### Worked example with crystals that contain ruthenium: heat capacity at 300 K and formation energy

In this example, UPET and PET-OMAD-S were used to calculate the heat capacity at 300 K and formation energy for 19 crystals that contain ruthenium, and the results are collected in the table below.

| crystal | isobaric heat capacity at 300 K (J/(K·mol of atoms)) | formation energy (eV/atom) |
|---|---|---|
| Al3Ru4Si (Im-3m) | 22 | -0.694 |
| LiAl2Ru (Heusler) | 22 | -0.465 |
| Al2Ru (Fddd) | 22 | -0.687 |
| Ta3NbRu4Sb4 (P-43m) | 24 | -0.368 |
| TiTaRuW (F-43m) | 24 | -0.109 |
| IrRu (P-3m1) | 24 | -0.010 |
| ScZr3Ru4 (Im-3m) | 24 | -0.660 |
| AlCuRu (half-Heusler) | 23 | 0.245 |
| ScRu (CsCl type) | 24 | -0.504 |
| AlRu (CsCl type) | 22 | -0.629 |
| NbAlRu2 (P4/mmm) | 23 | -0.567 |
| Al4RuOs3 (Im-3m) | 22 | -0.415 |
| PdRu3 (Cu3Au type) | 24 | 0.267 |
| TaRuW2 (F-43m) | 24 | -0.054 |
| CuRu (P4/mmm) | 24 | 0.399 |
| LaYRu4Si4 (Cmmm) | 22 | -0.895 |
| Pd3Ru (Cu3Au type) | 24 | 0.221 |
| VRuN (P4/nmm) | 20 | -0.723 |
| Ti2CuRu (P4/mmm) | 24 | -0.369 |

As a general pattern, the heat capacity at 300 K tends to be higher where the formation energy is higher. Some crystals may not follow it. Looking closely, AlCuRu and ScZr3Ru4 do not fit the pattern. The formation energy is 0.245 eV/atom for AlCuRu and -0.660 eV/atom for ScZr3Ru4, while the heat capacity at 300 K is 23 J/(K·mol of atoms) for AlCuRu and 24 J/(K·mol of atoms) for ScZr3Ru4, so the heat capacity at 300 K of AlCuRu is lower. Likewise, comparing Al4RuOs3 and NbAlRu2 shows that the tendency does not always hold. The formation energy is higher for Al4RuOs3 (-0.415 eV/atom) than for NbAlRu2 (-0.567 eV/atom), but the heat capacity at 300 K is lower for Al4RuOs3 (22 J/(K·mol of atoms)) than for NbAlRu2 (23 J/(K·mol of atoms)). Splitting the table into two groups helps. Those that contain copper, 3 crystals in all, average 0.092 eV/atom in formation energy, compared with -0.393 eV/atom for the rest. Calculations of this kind do not tell us whether all of these crystals can be made, and some of them exist only on paper.